**Table of formation energies: crystals of space group I-43d**

For 12 crystals of space group I-43d, formation energies were calculated with r2SCAN in GPAW 26.7.0, and the table gives the results. The mean atomic masses are fixed by the formulas and were not calculated.

| crystal | formation energy (eV/atom) | mean atomic mass (u) |
|---|---|---|
| Ba4Sb3 | -1.2564 | 131 |
| Hf3P4 | -1.1142 | 94 |
| Lu2C3 | -0.4387 | 77 |
| Ge3As4 | 0.1647 | 74 |
| Hf3As4 | -0.9145 | 119 |
| Ba4Bi3 | -1.1469 | 168 |
| Y2C3 | -0.4796 | 43 |
| Zr3N4 | -1.7643 | 47 |
| Zr3As4 | -1.0882 | 82 |
| Zr3P4 | -1.2477 | 57 |
| Ba4As3 | -1.2881 | 111 |
| Sn3N4 | 0.2105 | 59 |

In these data, mean atomic mass does not follow formation energy in any clear way.